**Crystals that contain antimony compared by bulk modulus, maximum zone-centre phonon frequency without LO shift and mean nearest-neighbour distance**

Calculations with PBE, run in VASP 6.6.1, provide the bulk modulus, maximum zone-centre phonon frequency without LO shift and mean nearest-neighbour distance of the 15 crystals that contain antimony in the table below. The calculations do not produce the mean atomic mass. It follows from the formula.

```
crystal,bulk modulus (GPa),mean atomic mass (u),"max. phonon at Γ, no LO shift (cm⁻¹)",mean nearest-neighbour distance (Å)
AlGa4SbAs4 (Imm2),58,72.73,355.3,2.5155
Al3InSb4 (P-43m),46,85.35,310.7,2.7254
In4SbAs2P (Pm),47,95.23,280.6,2.6616
AlGaIn2Sb4 (Pmm2),41,101.67,282.7,2.7527
Li3Sb (P6_3/mmc),29,35.65,415.3,2.7030
Al4Sb3As (P-4m2),53,68.52,337.9,2.6299
GaIn2Sb3 (Imm2),39,110.77,194.0,2.7555
K2Ge2SbP (P3m1),29,62.70,297.4,2.8762
Al4BiSb3 (P-4m2),47,85.27,321.6,2.7130
Al3SbAs2 (Imm2),60,58.76,341.3,2.5152
Al3GaSb3As (R3m),51,73.86,340.5,2.6127
La4BiSb (I4mm),49,147.73,124.5,3.3465
Cs2Mg2BiSb (P4mm),15,107.53,237.8,3.2862
GaAlSb2 (C2/m),54,85.06,248.2,2.8607
Al4SbAs2P (R3m),64,51.31,422.6,2.4736
```

When we move to crystals whose mean nearest-neighbour distance is larger, the maximum zone-centre phonon frequency without LO shift mostly becomes lower. Al3InSb4 runs against this tendency: its mean nearest-neighbour distance is larger than that of In4SbAs2P (2.7254 Å against 2.6616 Å), yet its maximum zone-centre phonon frequency without LO shift is higher (310.7 cm⁻¹ against 280.6 cm⁻¹).

Li3Sb and Al3GaSb3As also break the tendency: Li3Sb has the larger mean nearest-neighbour distance, 2.7030 Å against 2.6127 Å, but its maximum zone-centre phonon frequency without LO shift of 415.3 cm⁻¹ is higher than the 340.5 cm⁻¹ of Al3GaSb3As. The mean nearest-neighbour distance ranges from 2.4736 Å for Al4SbAs2P to 3.3465 Å for La4BiSb.